# Computed values of electron affinity, ionisation energy and minimum direct gap for films with (110) faces

For 6 films with (110) faces, the electron affinity, ionisation energy and minimum direct gap were calculated with PBE+D3, using GPAW, and the results are collected in the following table. The calculations were performed on structures previously relaxed with LDA.

| crystal | crystal structure | film | electron affinity (eV) | ionisation energy (eV) | minimum direct gap (eV) |
|---|---|---|---|---|---|
| BP(110) | – | 8 Å, P at the surface | 5.2 | 5.64 | 1.082 |
| InAs(110) | zinc blende | 10.7 Å | 4.1 | 4.82 | 0.728 |
| LiSi2N3(110) | Cmc2_1 | 13.7 Å | 1.8 | 5.51 | 3.880 |
| B5As2P3(110) | – | 8 Å, As at the surface | 4.8 | 5.18 | 1.335 |
| B5P3N2(110) | – | 8 Å, N at the surface | 4.5 | 5.01 | 0.889 |
| InP(110) | zinc blende | 12.4 Å | 3.9 | 5.11 | 1.290 |

If the crystals are compared pairwise, the one with the larger minimum direct gap mostly also has the higher ionisation energy. Exceptions do occur. For B5As2P3(110), a minimum direct gap of 1.335 eV is found together with an ionisation energy of 5.18 eV, and for BP(110), a minimum direct gap of 1.082 eV together with an ionisation energy of 5.64 eV. Thus B5As2P3(110) has the larger minimum direct gap, but its ionisation energy is lower. The ionisation energy ranges from 4.82 eV for InAs(110) to 5.64 eV for BP(110).